## Computed Debye temperature and elastic constant C44 across crystals of two elements

The calculations used PET-OMAD-S in UPET and cover 13 crystals of two elements. For each, the table gives the Debye temperature and elastic constant C44.

```
crystal               elastic Debye temperature (K)  C44 (GPa)
AlAu3 (Cu3Au type)                           105.85        8.7
RhSn2 (fluorite)                             227.82       28.2
InAs (Pa-3)                                  228.89       25.7
BaO (NiAs type)                              258.69       24.4
Ge5Sn (I-4m2)                                272.70       38.1
Y4Se3 (R-3m)                                 274.42       47.9
InP (wurtzite)                               283.33       26.2
In3Os (P4_2/mnm)                             285.09       70.9
Cu5Pt3 (R-3m)                                313.36       57.3
ZrTe (WC type)                               331.87      103.3
SiGe7 (P3m1)                                 340.37       37.0
TiIr3 (Cu3Au type)                           430.42      229.8
Mg2Si (antifluorite)                         535.71       40.4
```

TiIr3 shows the highest elastic constant C44, 229.8 GPa. At the other end, AlAu3 has the lowest elastic constant C44, 8.7 GPa. On the whole, the Debye temperature and the elastic constant C44 rise together, with a higher Debye temperature mostly matching a higher elastic constant C44. A departure from this pattern appears for SiGe7 and Y4Se3. The Debye temperature is higher for SiGe7 (340.37 K) than for Y4Se3 (274.42 K), yet the elastic constant C44 is lower for SiGe7 (37.0 GPa) than for Y4Se3 (47.9 GPa).